Each row of the table is one of 12 films that contain oxygen. The columns give the band gap and ionisation energy. All entries were obtained with HSE03 in the unnamed code. Before these calculations, all structures were relaxed with PBEsol.

```
crystal               crystal structure                     film  band gap (eV)  ionisation energy (eV)
Y2Hf2O7(010)                       C2/m                   14.1 Å            4.8                    6.50
SiGeO4(010)                        Cmmm                    9.2 Å            3.6                    8.58
Ta2O5(010)                         Cmmm                   19.5 Å            2.1                    6.47
MgZn2CuO4(110)                        –   8 Å, Mg at the surface            2.8                    5.75
Sc2TiSiO7(010)                       Cm                    8.7 Å            5.4                    7.30
ZrTiO4(100)                      Pmn2_1                    5.8 Å            5.5                    8.48
TiO2(110)                             –   10 Å, O at the surface            2.6                    8.36
ScInO3(11-20)                       R3c                    5.4 Å            3.2                    7.30
Li10V3Al5Co2O20(100)                  –  10 Å, Co at the surface            0.4                    4.25
Li2VAlO4(100)                         –   10 Å, V at the surface            2.7                    4.21
ZnCdO2(010)                      Pmn2_1                   18.3 Å            0.6                    6.10
MgCdO2(10-10)                      R-3m                    5.4 Å            1.3                    4.63
```

- The largest band gap in the table belongs to ZrTiO4(100), with 5.5 eV. The smallest belongs to Li10V3Al5Co2O20(100), with 0.4 eV.
- In most pairs of crystals, the one with the larger band gap also has the higher ionisation energy.
- Li2VAlO4(100) and ZnCdO2(010) go against this tendency. Li2VAlO4(100) has the larger band gap, 2.7 eV against 0.6 eV. Yet its ionisation energy is lower, 4.21 eV against 6.10 eV.
- Split the table into the 3 crystals that contain titanium and the others. The mean band gap is 4.5 eV in the first group. It is 2.4 eV in the second.